**Screening of films with (001) faces that contain tungsten by surface energy and mean nearest-neighbour distance**

We ran EAM calculations in LAMMPS for 16 films with (001) faces that contain tungsten. The table gives the resulting surface energy and mean nearest-neighbour distance for each of them.

| crystal | crystal structure | film | surface energy (J/m²) | mean nearest-neighbour distance (Å) |
|---|---|---|---|---|
| TaW2(001) | Fmmm | 6.8 Å | 2.524 | 2.772 |
| AgW2(001) | Fmmm | 6.9 Å | 3.076 | 2.770 |
| TiW2(001) | Fmmm | 6.7 Å | 2.818 | 2.767 |
| WMo2(001) | Fmmm | 19.9 Å | 2.060 | 2.726 |
| W3Mo2(001) | C2/m | 14.9 Å | 2.545 | 2.721 |
| W2Mo(001) | I4/mmm | 4.7 Å | 3.196 | 2.707 |
| WMo(001) | P2_1/m | 15.6 Å | 2.491 | 2.705 |
| TaW2Mo(001) | C2/c | 4.5 Å | 2.317 | 2.703 |
| W5Mo2(001) | C2/m | 15.8 Å | 2.711 | 2.702 |
| W(001) | bcc | 8.0 Å | 2.726 | 2.695 |
| WMo6(001) | C2/m | 15.7 Å | 2.591 | 2.694 |
| W2Mo5(001) | C2/m | 15.7 Å | 2.574 | 2.693 |
| TiW4(001) | C2/m | 8.2 Å | 2.921 | 2.682 |
| ReW2(001) | Fmmm | 13.2 Å | 2.498 | 2.678 |
| W3Mo4(001) | C2/m | 5.2 Å | 2.572 | 2.671 |
| W2Mo3(001) | C2/m | 8.1 Å | 2.990 | 2.655 |

In this table, the surface energy and the mean nearest-neighbour distance show no clear relation to each other. The highest surface energy belongs to W2Mo(001) and the lowest surface energy to WMo2(001), with 3.196 J/m² and 2.060 J/m² respectively.